## Bromine-doped crystals and their calculated substitution energy and maximum gap near the Fermi level

Calculated values of substitution energy and maximum gap near the Fermi level are given below for 8 bromine-doped crystals. All were obtained with PBEsol using the unnamed plane-wave code.

| crystal | crystal structure | defect | substitution energy (eV) | max. gap near the Fermi level (eV) |
|---|---|---|---|---|
| AlN | wurtzite | Br-doped, cell of 72 atoms | 8.560 | 3.70 |
| ZnS | P6_3mc | Br-doped, cell of 32 atoms | 2.059 | 1.96 |
| CuCSN | R3m | Br-doped, cell of 32 atoms | 3.061 | 1.08 |
| ZnCd5Se2S4 | Cm | Br-doped, cell of 24 atoms | 0.864 | 0.81 |
| BaScCuSe3 | Cmcm | Br-doped, cell of 36 atoms | 0.578 | 0.66 |
| Ag5PS4Cl2 | Amm2 | Br-doped, cell of 36 atoms | 0.766 | 0.46 |
| Cd4Te3S | Pmm2 | Br-doped, cell of 32 atoms | 0.504 | 0.45 |
| In2S3 | R-3c | Br-doped, cell of 30 atoms | 0.176 | 0.27 |

Crystals with a larger maximum gap near the Fermi level tend to have a higher substitution energy as well. Against this trend, the substitution energy of Br-doped ZnS (2.059 eV) is lower than that of Br-doped CuCSN (3.061 eV), even though the maximum gap near the Fermi level of Br-doped ZnS (1.96 eV) is larger than that of Br-doped CuCSN (1.08 eV). Of all entries, the maximum gap near the Fermi level is largest for Br-doped AlN (3.70 eV) and smallest for Br-doped In2S3 (0.27 eV). Defect energies are given for neutral defects, with atoms exchanged with the pure elements.